Shear modulus, Debye temperature and volume per atom of crystals that contain selenium

To get a feel for how such data can be read, we start from a table of 10 crystals that contain selenium. Their shear modulus, Debye temperature and volume per atom were calculated with PBEsol in the unnamed code.

```
crystal        structure  shear modulus (GPa)  elastic Debye temperature (K)  volume per atom (Å³)
Ta4Se3SN4           I4mm                64.93                            345                13.384
BeCu2SiSeS3           Cm                40.91                            407                16.975
ScSe           rock salt                43.59                            355                19.634
Zn6Te2Se3S            P1                32.68                            281                21.263
CdCu2SnSeS3           Cm                24.32                            261                21.471
Zn4TeSe2S          I-42m                28.79                            274                22.772
Mg2CdSeS2         Cmc2_1                16.49                            253                24.324
MgGa2Se4             I-4                19.11                            232                24.948
NaLiGa2Se4        C222_1                 8.53                            167                25.466
Ga2CuAgTe2Se2         C2                22.41                            221                25.481
```

Reading down the column, we find that the Debye temperature is highest for BeCu2SiSeS3, at 407 K, and lowest for NaLiGa2Se4, at 167 K. There is a clear inverse trend between the volume per atom and the Debye temperature. On the whole, the crystals with a larger volume per atom show a lower Debye temperature. The comparison of BeCu2SiSeS3 with Ta4Se3SN4 goes against the trend. Although BeCu2SiSeS3 has the larger volume per atom of the two, 16.975 Å³ rather than 13.384 Å³, its Debye temperature is higher: 407 K against 345 K. It can also help to split the table into groups. The 3 crystals that contain gallium have a mean Debye temperature of 207 K, while the rest have a mean of 311 K.